### Calculated distance to the site's neighbours, change in volume per atom and substitution energy for cadmium-doped crystals

Entries: 9 cadmium-doped crystals. For each, distance to the site's neighbours, change in volume per atom and substitution energy as calculated with MACE-MPA-0 (MACE 0.3.16).

```
crystal    crystal structure                      defect  mean distance to neighbours (Å)  change in volume (%)  substitution energy (eV)
AlGaCu2O4              P-3m1  Cd-doped, cell of 32 atoms                             2.20                 3.681                     3.614
AlPt2                   Pnma  Cd-doped, cell of 24 atoms                             2.79                 1.842                     2.285
AlCuRu          half-Heusler  Cd-doped, cell of 24 atoms                             2.52                 1.821                     1.377
AlCuO2              P6_3/mmc  Cd-doped, cell of 32 atoms                             2.05                 2.027                     0.593
Zn2Al7                 P-31m  Cd-doped, cell of 27 atoms                             2.90                 1.791                     0.416
In2Ag                 I4/mcm  Cd-doped, cell of 24 atoms                             3.04                 1.557                     0.235
AlIn5Sb6                  Cm  Cd-doped, cell of 24 atoms                             2.84                −0.046                     0.092
Li3Ga2Ag3              P-6m2  Cd-doped, cell of 24 atoms                             2.90                 1.340                     0.044
Mg5Al3                  Amm2  Cd-doped, cell of 64 atoms                             3.09                 0.413                    −0.146
```

Where the substitution energy is higher, the change in volume per atom is mostly larger too. Cd-doped AlPt2 vs Cd-doped AlCuO2: the substitution energy of Cd-doped AlPt2 is higher (2.285 eV vs 0.593 eV), its change in volume per atom smaller (1.842 % vs 2.027 %). Contrary to the trend. Range of substitution energy: from −0.146 eV for Cd-doped Mg5Al3 to 3.614 eV for Cd-doped AlGaCu2O4.

Defect energies: neutral defects, atoms exchanged with the pure elements.